Calculated band gap and formation energy of crystals of space group F-43m that contain arsenic

The following table summarises band gap and formation energy for 7 crystals of space group F-43m that contain arsenic. The values were computed in VASP at the PBE level. The mean atomic mass follows directly from the formula of each crystal and is not a calculated result.

```
crystal	mean atomic mass (u)	band gap (eV)	formation energy (eV/atom)
InAu4As	163	0.000	0.10
AlInAs2	73	0.453	-0.34
GaAlAs2	62	0.663	-0.42
BaCaLuAsO6	52	3.070	-2.57
BaCaLaAsO6	49	3.504	-2.44
BaCaYAsO6	44	3.406	-2.53
KNaTaAsO6	41	1.980	-1.97
```

On the whole, the formation energy is lower where the band gap is larger, although the tendency is not strict. The tendency does not hold for BaCaLaAsO6 compared with BaCaLuAsO6. With band gap values of 3.504 eV and 3.070 eV, their formation energies are -2.44 eV/atom and -2.57 eV/atom, so the formation energy of BaCaLaAsO6 is higher. For InAu4As, a formation energy of 0.10 eV/atom is obtained, the highest in the table. The lowest, -2.57 eV/atom, is obtained for BaCaLuAsO6.